**Results for crystals that contain oxygen: minimum direct gaps**

For 7 crystals that contain oxygen, we calculated the minimum direct gaps with LAK, using VASP. The results are collected in the following table. The atomic positions and cell shapes were relaxed with PBE first. Unlike the other columns, the mean atomic mass is simply worked out from the formula.

| crystal | mean atomic mass (u) | minimum direct gap (eV) |
|---|---|---|
| SiO2 (rutile) | 20 | 6.24 |
| ZrO2 (fluorite) | 41 | 4.36 |
| AlInO3 (R3c) | 38 | 3.15 |
| KNaTa2O6 (P4/mmm) | 52 | 2.99 |
| BaSn2PbO6 (Pmm2) | 68 | 2.28 |
| GeSnO4 (P2_1/c) | 43 | 1.75 |
| Cd2WGeO6 (R3) | 58 | 1.70 |

On the whole, a larger minimum direct gap tends to come with a lower mean atomic mass. ZrO2 and AlInO3 go against this tendency. With a minimum direct gap of 4.36 eV, ZrO2 is above AlInO3 (3.15 eV), while the mean atomic mass of ZrO2, 41 u, is higher than that of AlInO3, 38 u.